This entry collects the densities of states near the Fermi level of 9 crystals that contain titanium. The values are results of SCAN calculations performed with VASP 6.6.1. All structures used here were first relaxed with r2SCAN. The mean atomic mass is not a result of the calculations. It follows directly from the chemical formula.

| crystal | mean atomic mass (u) | DOS within 0.2 eV of the Fermi level (states/eV per atom) |
|---|---|---|
| Ti2CN (Pmmn) | 30.44 | 0.273 |
| TiTa5N3 (Cm) | 110.52 | 0.295 |
| TiAl2 (Cmmm) | 33.94 | 0.397 |
| LaYTi2O6 (P4/mmm) | 41.95 | 0.410 |
| TiRuCN (P6_3mc) | 43.74 | 0.413 |
| TiNbW2Si4 (Pmm2) | 77.60 | 0.443 |
| ZrTiSiGe (Pmmm) | 59.95 | 0.452 |
| TiTaW6 (Pmmm) | 166.48 | 0.496 |
| Ti2W3 (Fmmm) | 129.45 | 1.062 |

Taken as a whole, the table shows a higher mean atomic mass for crystals whose density of states near the Fermi level is higher. An exception is found in TiRuCN and TiTa5N3. The density of states near the Fermi level of TiRuCN is higher (0.413 states/eV per atom against 0.295 states/eV per atom), but its mean atomic mass, at 43.74 u, is lower than that of TiTa5N3, at 110.52 u.